# Band gap, volume per atom, density of states near the Fermi level and density of crystals that contain zinc

We calculated the band gap, volume per atom, density of states near the Fermi level and density of 11 crystals that contain zinc with PBEsol, running the calculations in Quantum ESPRESSO 7.5. The table gathers the results.

```
crystal             band gap (eV)  volume per atom (Å³)  DOS within 0.2 eV of the Fermi level (states/eV per atom)  density (g/cm³)
ZnPt (P4/mmm)                0.00                  13.9                                                       0.21             15.6
ZnNiAu2 (P4/mmm)             0.00                  14.3                                                       0.29             15.0
ZnCd2Pd (Pmm2)               0.00                  16.7                                                       0.31              9.8
ZnNi (P4/mmm)                0.00                  11.4                                                       0.30              9.0
MgZnPd2 (Heusler)            0.00                  14.4                                                       0.43              8.7
TiZnNi2 (Heusler)            0.00                  12.1                                                       0.76              7.9
Zn4HgAs3 (P4/mmm)            0.00                  20.0                                                       0.29              7.1
ZnGa4Ni (C2/m)               0.00                  16.1                                                       0.31              6.9
La6ZnPbC2 (P4/mmm)           0.00                  27.2                                                       0.90              6.9
Zn3TlAs2P (P-6m2)            0.00                  21.1                                                       0.44              6.5
MnZnSeS (R3m)                0.00                  17.3                                                       0.34              5.6
```

Of all the crystals listed, ZnPt has the highest density and MnZnSeS the lowest density, with 15.6 g/cm³ and 5.6 g/cm³. As a rough rule, crystals with a larger volume per atom tend to have a lower density.

Not every pair follows this rule. ZnCd2Pd has a larger volume per atom than TiZnNi2 (16.7 Å³ against 12.1 Å³), yet its density is higher: 9.8 g/cm³ against 7.9 g/cm³. Even with the larger volume per atom, ZnCd2Pd ends up denser than TiZnNi2. Its heavier atoms explain this fully, since the mean atomic mass is 99.2 u for ZnCd2Pd and 57.7 u for TiZnNi2. For ZnNiAu2, the volume per atom is 14.3 Å³ and the density is 15.0 g/cm³. For MgZnPd2, the volume per atom is 14.4 Å³, close to that of ZnNiAu2, but the density is 8.7 g/cm³.